I ran 12 films with (100) faces through VASP at the PBEsol level. The table gives their surface energy, work function and density of states near the Fermi level.

\begin{tabular}{lrrrrr}
\hline
crystal & crystal structure & film & surface energy (J/m²) & work function (eV) & DOS within 0.2 eV of the Fermi level (states/eV per atom) \\
\hline
NbPd3(100) & I4/mmm & 3.9 Å & 2.327 & 4.94 & 1.170 \\
WSiGe(100) & C2/m & 12.4 Å & 2.189 & 4.54 & 0.459 \\
IrRu(100) & C2/m & 17.5 Å & 2.789 & 5.37 & 1.058 \\
Zr2Hf2CuAu(100) & C2/m & 5.6 Å & 2.493 & 3.87 & 1.965 \\
LaRhSi3(100) & I4mm & 4.2 Å & 1.448 & 4.15 & 0.655 \\
AgIrSi2(100) & Pmn2\_1 & 5.4 Å & 1.508 & 4.46 & 0.395 \\
Al2CoCu(100) & Pmn2\_1 & 4.1 Å & 1.617 & 4.62 & 0.629 \\
TiTaCo2Si2(100) & Pmn2\_1 & 7.3 Å & 3.158 & 4.61 & 1.083 \\
Al2Ni(100) & Immm & 6.2 Å & 1.692 & 4.59 & 0.392 \\
NbGeSb(100) & P4/nmm & 3.7 Å & 1.597 & 4.29 & 1.038 \\
KCo2SbAs(100) & I4mm & 5.7 Å & 1.059 & 3.44 & 1.077 \\
AlGaNi4Re2(100) & C2/m & 10.6 Å & 2.506 & 4.84 & 1.199 \\
\hline
\end{tabular}

KCo2SbAs(100) has the smallest work function here, 3.44 eV. At the other end is IrRu(100), with 5.37 eV. Crystals with a larger work function mostly have a higher surface energy as well. It's a tendency, not a rule. Al2CoCu(100) and Zr2Hf2CuAu(100) go against this. Al2CoCu(100) has the larger work function of the two (4.62 eV against 3.87 eV), but its surface energy is lower: 1.617 J/m² against 2.493 J/m². There is a further exception in NbPd3(100) and TiTaCo2Si2(100). NbPd3(100) has the larger work function (4.94 eV against 4.61 eV), but its surface energy of 2.327 J/m² is lower than the 3.158 J/m² of TiTaCo2Si2(100). The work function is almost equal for WSiGe(100) (4.54 eV) and TiTaCo2Si2(100) (4.61 eV). The surface energy is not. It is 2.189 J/m² for WSiGe(100) and 3.158 J/m² for TiTaCo2Si2(100).